Calculated volume per atom, formation energy and band gap of 8 crystals that contain strontium are given below. Method: r2SCAN. Program: unnamed code.

\begin{tabular}{lrrr}
\hline
crystal & volume per atom (Å³) & formation energy (eV/atom) & band gap (eV) \\
\hline
NaSrLaTeO6 (F-43m) & 13.1 & -2.42 & 3.82 \\
BaSrZrTiO6 (Pmmm) & 13.4 & -3.49 & 2.74 \\
SrPbO3 (cubic perovskite) & 15.1 & -1.81 & 0.00 \\
SrSnO3 (P6\_3mc) & 16.5 & -2.20 & 3.04 \\
SrLi2Ta2Se7 (I4/mmm) & 23.3 & -1.06 & 0.00 \\
Sr4In2PN (Amm2) & 30.1 & -0.70 & 0.00 \\
Sr3Si2Sb4 (C2/c) & 32.9 & -0.75 & 0.77 \\
NaSr (CsCl type) & 46.8 & 0.02 & 0.00 \\
\hline
\end{tabular}

Volume per atom ranges from 13.1 Å³ for NaSrLaTeO6 to 46.8 Å³ for NaSr. In most cases, the larger the volume per atom, the higher the formation energy. Against the tendency: volume per atom 13.4 Å³ for BaSrZrTiO6 and 13.1 Å³ for NaSrLaTeO6, formation energy -3.49 eV/atom and -2.42 eV/atom. The formation energy of BaSrZrTiO6 is thus lower despite its larger volume per atom. The mean volume per atom is 14.5 Å³ among the 4 crystals that contain oxygen and 33.3 Å³ among the others.